We run SevenNet with SevenNet-l3i5 on 12 crystals of four elements and report their calculated longitudinal speed of sound and Debye temperature in the table.

```
crystal      structure  longitudinal speed of sound (km/s)  elastic Debye temperature (K)
ZrNbSi2O8        I-4m2                               8.333                         639.37
TiV3Mn4B4         Amm2                               7.985                         664.75
Mg2TiGeO6           R3                               7.976                         659.44
AlGa3Cu4O8        C2/m                               6.367                         475.62
Al3NiRhRu         P4mm                               6.137                         392.97
TiFe2BiO6           R3                               5.215                         323.64
Zn2CdNiO4           Cm                               4.595                         254.69
La2HSe2F         P-6m2                               4.539                         305.30
Ni3AgSn2Sb          Cm                               3.922                         239.77
Ag2Sb2Te3Se     I4/mmm                               3.360                         174.93
Mn2Cd2Te3Se       P3m1                               3.094                         144.80
Cs4NbGaBr12       R-3m                               1.703                          87.72
```

The longitudinal speed of sound reaches its maximum for ZrNbSi2O8 (8.333 km/s) and its minimum for Cs4NbGaBr12 (1.703 km/s). Where the Debye temperature is higher, the longitudinal speed of sound is usually higher too. One exception involves TiV3Mn4B4 and ZrNbSi2O8. The Debye temperature of TiV3Mn4B4 is higher (664.75 K against 639.37 K), but its longitudinal speed of sound is lower (7.985 km/s against 8.333 km/s). Splitting the table, we find a mean longitudinal speed of sound of 7.059 km/s for the 3 crystals that contain titanium and of 4.672 km/s for all others.